UPET calculations at the PET-MAD-S 1.6 level gave the maximum zone-centre phonon frequency without LO shift, minimum optical phonon frequency and mean nearest-neighbour distance of 6 crystals of space group Ia-3 shown in the table.

```
crystal,"max. phonon at Γ, no LO shift (cm⁻¹)",min. optical phonon at Γ (cm⁻¹),mean nearest-neighbour distance (Å)
Si,453.42,176.44,2.325
Sc2O3,647.53,161.01,2.085
Ge,247.88,79.77,2.433
Lu2O3,593.74,76.58,2.187
La2O3,504.23,70.05,2.406
Al,384.46,-119.57,2.535
```

A larger mean nearest-neighbour distance usually goes together with a lower maximum zone-centre phonon frequency without LO shift in this table. One exception is La2O3. Its mean nearest-neighbour distance is larger than that of Si (2.406 Å against 2.325 Å), but its maximum zone-centre phonon frequency without LO shift, 504.23 cm⁻¹, is higher than that of Si, 453.42 cm⁻¹. The largest mean nearest-neighbour distance in the table is that of Al, 2.535 Å, and the smallest is that of Sc2O3, 2.085 Å.

A negative number in the column of phonon frequencies stands for an imaginary frequency. Such a frequency means that this form of the structure is not stable.